## Calculated effective electron mass, band gap and effective hole mass of crystals of three elements

Calculations with WC in SIESTA supply the effective electron mass, band gap and effective hole mass of the 9 crystals of three elements gathered in the following table. All structures had first been relaxed with r2SCAN. Unlike the other columns, the mean atomic mass comes from the formula, not from the calculations.

| crystal | electron mass (mₑ) | mean atomic mass (u) | band gap (eV) | hole mass (mₑ) |
|---|---|---|---|---|
| Mg4ZnO5 (C2/m) | 0.321 | 24.26 | 3.6 | 1.216 |
| CaZrO3 (Cmcm) | 0.631 | 35.86 | 3.5 | 1.003 |
| Sc2BN3 (P3m1) | 0.294 | 23.79 | 1.8 | 1.833 |
| YGa3N4 (Cm) | 0.161 | 44.26 | 1.3 | 1.732 |
| Ge3Sn9O16 (C222) | 0.260 | 55.08 | 1.3 | 1.246 |
| Ga2HgSe4 (I-4) | 0.113 | 93.70 | 1.0 | 0.251 |
| Cd6TeS5 (C2) | 0.096 | 80.20 | 0.8 | 0.253 |
| Cd5Te3Se2 (Cm) | 0.048 | 110.28 | 0.5 | 0.132 |
| NbRhSi (half-Heusler) | 0.174 | 74.63 | 0.4 | 0.386 |

- In general, a higher mean atomic mass goes with a smaller effective hole mass, though not in every case.
- An exception appears with YGa3N4 and Mg4ZnO5. Although YGa3N4 has the higher mean atomic mass (44.26 u against 24.26 u), its effective hole mass of 1.732 mₑ is larger than the 1.216 mₑ of Mg4ZnO5.
- The effective hole mass ranges from 0.132 mₑ for Cd5Te3Se2 to 1.833 mₑ for Sc2BN3.